The data set covers 8 point defects in crystals that contain silicon. For each of them the defect formation energy, maximum shift of a host atom and outward shift of the neighbours were calculated in UPET with PET-OMat-S, and the results are listed in the table.

| crystal | crystal structure | defect | defect formation energy (eV) | max. shift of a host atom (Å) | mean outward shift of neighbours (Å) |
|---|---|---|---|---|---|
| WMoSi3Ge | P4mm | Mo vacancy, cell of 23 atoms | 3.286 | 0.1 | −0.023 |
| Hf2Si2PI | P4mm | Si-on-P antisite, cell of 24 atoms | 1.448 | 0.1 | 0.090 |
| Ti2SiGe | Pmmm | Ge vacancy, cell of 31 atoms | 1.997 | 0.1 | −0.041 |
| Si3Ge3N8 | Cc | N vacancy (site 8 of 8), cell of 27 atoms | 4.207 | 0.1 | −0.013 |
| NiPdSiGe | Pm | Ni vacancy (site 2 of 2), cell of 31 atoms | 1.282 | 0.2 | −0.051 |
| VCoNiSi3 | R3m | Co-on-Si antisite (next to 3 Co and 1 Ni), cell of 24 atoms | 1.811 | 0.2 | 0.037 |
| Si5GeC4 | Imm2 | Si vacancy (next to 2 C), cell of 29 atoms | 0.961 | 0.4 | 0.220 |
| Si2Ge3C | Cm | C vacancy (next to 1 Ge and 3 Si), cell of 35 atoms | −0.385 | 1.3 | −0.181 |

The defect formation energy ranges from −0.385 eV for the C vacancy in Si2Ge3C up to 4.207 eV for the N vacancy in Si3Ge3N8. As a rule, though not without exceptions, the crystals whose maximum shift of a host atom is larger are those whose defect formation energy is lower. One departure from this trend is the Co-on-Si antisite in VCoNiSi3: its maximum shift of a host atom of 0.2 Å is larger than that of the Si-on-P antisite in Hf2Si2PI (0.1 Å), yet its defect formation energy, 1.811 eV, is higher than the 1.448 eV of the Si-on-P antisite in Hf2Si2PI.